## Crystals with the spinel structure that contain selenium and their calculated band gaps

For 7 crystals with the spinel structure that contain selenium, the table gives the band gaps as obtained from SCAN calculations carried out with VASP. Before these calculations, the structures were relaxed with a different method, PBEsol. The column with the mean atomic mass is taken from the formula of each crystal rather than computed.

| crystal | band gap (eV) | mean atomic mass (u) |
|---|---|---|
| MgSc2Se4 | 1.529 | 61.4 |
| Sc2ZnSe4 | 0.453 | 67.3 |
| Al2CdSe4 | 2.012 | 68.9 |
| V2CdSe4 | 0.000 | 75.7 |
| Cr2CdSe4 | 0.719 | 76.0 |
| Y2CdSe4 | 1.016 | 86.6 |
| In2CdSe4 | 0.688 | 94.0 |

Of the crystals listed, Al2CdSe4 has the largest band gap, 2.012 eV, and V2CdSe4 the smallest, 0.000 eV. The band gap does not follow the mean atomic mass in any recognisable way here.